### Calculated effective electron mass and Poisson's ratio of crystals that contain oxygen

This table contains 7 crystals that contain oxygen together with their effective electron mass and Poisson's ratio. None of the values were taken from elsewhere, since I calculated all of them with vdW-DF-cx in SIESTA.

| crystal | structure | electron mass (mₑ) | Poisson's ratio |
|---|---|---|---|
| ZnO | P4_2/mnm | 0.17 | 0.375 |
| Ba2CuO2F | R-3m | 0.90 | 0.373 |
| ZrO2 | P4_2/nmc | 0.76 | 0.318 |
| Li2BiSbO6 | R3 | 0.42 | 0.296 |
| KLaSn2O6 | P4/mmm | 0.17 | 0.261 |
| LiBiSO | P4/nmm | 0.25 | 0.260 |
| BaSrHfTiO6 | F-43m | 0.60 | 0.237 |

The Poisson's ratio is almost equal for ZnO (0.375) and Ba2CuO2F (0.373). Their effective electron mass, however, differs clearly: 0.17 mₑ for ZnO and 0.90 mₑ for Ba2CuO2F. The Poisson's ratio and the effective electron mass do not seem to be related in any clear way here.